Included here are 7 point defects in crystals that contain iridium, each with its maximum shift of a host atom, defect formation energy and density of states near the Fermi level. The calculations were carried out in the unnamed code at the r2SCAN level.

| crystal | crystal structure | defect | max. shift of a host atom (Å) | defect formation energy (eV) | DOS within 0.4 eV of the Fermi level (states/eV per atom) |
|---|---|---|---|---|---|
| Al6Cu5Ir | Pmmm | Cu vacancy (next to 8 Al), cell of 23 atoms | 0.1 | 0.1 | 0.2 |
| Al2CuIr | Cmme | Cu-on-Ir antisite, cell of 32 atoms | 0.1 | 3.1 | 0.2 |
| Ti2Al2Cu2PtIr | P-4m2 | Pt vacancy, cell of 31 atoms | 0.1 | 3.5 | 0.6 |
| TiAlIr2 | P4/mmm | O interstitial, cell of 33 atoms | 0.3 | −0.3 | 0.3 |
| La2CuIr4Si3 | P-4m2 | O interstitial, cell of 31 atoms | 0.6 | −2.3 | 0.4 |
| Pt3IrSi4 | Pm | Si vacancy (site 4 of 4), cell of 31 atoms | 0.2 | 1.7 | 0.2 |
| Al4CuIr | I422 | Ir vacancy, cell of 23 atoms | 0.1 | 2.9 | 0.4 |

On the whole, maximum shift of a host atom and defect formation energy move in opposite directions: where the maximum shift of a host atom is larger, the defect formation energy tends to be lower. One counter-example is the Si vacancy in Pt3IrSi4, whose maximum shift of a host atom of 0.2 Å is larger than the 0.1 Å of the Cu vacancy in Al6Cu5Ir. Even so, its defect formation energy is higher, at 1.7 eV compared with 0.1 eV. Of the crystals listed, the O interstitial in La2CuIr4Si3 has the lowest defect formation energy (−2.3 eV) and the Pt vacancy in Ti2Al2Cu2PtIr the highest (3.5 eV).